Calculated values (SevenNet-0, SevenNet 0.13.0) of the density and volume per atom are listed for 11 crystals that contain aluminium. The mean atomic mass is not a calculated result. It follows from the formula.

| crystal | structure | density (g/cm³) | mean atomic mass (u) | volume per atom (Å³) |
|---|---|---|---|---|
| TiAl2O5 | Cmcm | 3.606 | 22.7 | 10.466 |
| Al3Ga2As5 | Imm2 | 4.183 | 59.5 | 23.619 |
| Al2Ga3As5 | R3m | 4.474 | 63.8 | 23.668 |
| Al2InSb2As | P3m1 | 4.524 | 81.2 | 29.803 |
| AlGa2As3 | I-4m2 | 4.568 | 65.2 | 23.699 |
| GaAlSb2 | Pmc2_1 | 4.676 | 85.1 | 30.206 |
| Al2Ga3Sb4As | Cm | 4.778 | 82.5 | 28.674 |
| AlAgSe2 | P-4m2 | 4.791 | 73.2 | 25.368 |
| ScAlGa2O6 | R-3 | 5.005 | 30.7 | 10.198 |
| LuMgAlO4 | I4mm | 6.204 | 41.5 | 11.098 |
| AlNi6Si | P4/mmm | 7.698 | 50.9 | 10.980 |

The volume per atom is largest for GaAlSb2 (30.206 Å³) and smallest for ScAlGa2O6 (10.198 Å³). Crystals with a larger volume per atom mostly have a higher mean atomic mass as well. TiAl2O5 and ScAlGa2O6 go against this. TiAl2O5 has the larger volume per atom (10.466 Å³ against 10.198 Å³), yet its mean atomic mass is lower: 22.7 u against 30.7 u. The 3 crystals that contain oxygen have a mean volume per atom of 10.587 Å³, the others one of 24.502 Å³.